Using CP2K and the PBEsol method, we computed the density of states near the Fermi level and volume per atom for 19 crystals of space group Cm, and the table gathers them in one place. The mean atomic mass was not computed in the calculations but derived from the formula.

```
crystal	DOS within 0.2 eV of the Fermi level (states/eV per atom)	volume per atom (Å³)	mean atomic mass (u)
W2Si3Ge	0.1	13.94	87.43
SiGe2C	0.1	16.36	46.34
Au3SiSn3	0.4	22.85	139.30
Bi2Sb2P3Br3	0.3	29.66	99.41
CoNiPbS4	0.6	19.09	64.72
GePb6C	0.4	29.06	165.98
NbWSi3Ge	0.3	14.46	72.27
Ge5Sn3	0.1	28.24	89.91
Al5CoCu	0.4	14.27	36.77
NbWAsP3	0.4	15.73	74.10
WN	0.1	10.72	98.92
Al5CuPt	0.3	15.28	56.22
CoNiSnS4	0.4	18.10	52.08
HfTiCN	0.3	10.81	63.09
MnFe2Ni2Pd	0.7	12.06	65.07
Pt5Mo	1.0	15.16	178.56
WMoSb2P2	0.2	17.94	97.54
Ta3WC2N2	0.4	10.65	97.34
ZrHfCN	0.2	12.12	73.93
```

The volume per atom ranges from 10.65 Å³ for Ta3WC2N2 up to 29.66 Å³ for Bi2Sb2P3Br3. There is no evident pattern connecting the volume per atom with the mean atomic mass among these crystals.